### Debye temperature, shear modulus and elastic constant C33 of crystals that contain nitrogen: calculated values

Please find below the Debye temperature, shear modulus and elastic constant C33 of 10 crystals that contain nitrogen, which I calculated with PET-MAD-S 1.6 in UPET 0.3.1.

```
crystal              elastic Debye temperature (K)  shear modulus (GPa)  C33 (GPa)
TaNb2CN2 (P3m1)                                630                185.0        659
Ti5SiN8 (R-3m)                                 752                105.3        393
Ta2N (P-31m)                                   378                113.7        349
AlB2PN2 (I-4m2)                               1107                160.3        418
Zr2HfNb2N5 (R3m)                               528                114.7        345
Hf2TiC2N (P3m1)                                587                173.3        436
Ga4SbAs4N (R3m)                                287                 31.6        116
Y2Sc5N7 (R-3m)                                 783                147.3        388
Al2Ga3InP3N3 (P31m)                            495                 63.1        245
HfWN2 (P-6m2)                                  504                171.5        552
```

At 659 GPa, the elastic constant C33 of TaNb2CN2 is the highest in the table. That of Ga4SbAs4N, at 116 GPa, is the lowest. Crystals with a higher elastic constant C33 tend, on the whole, to have a higher shear modulus as well. An exception can be seen in Ti5SiN8, whose elastic constant C33 (393 GPa) is higher than that of Zr2HfNb2N5 (345 GPa), while its shear modulus (105.3 GPa) is lower than that of Zr2HfNb2N5 (114.7 GPa).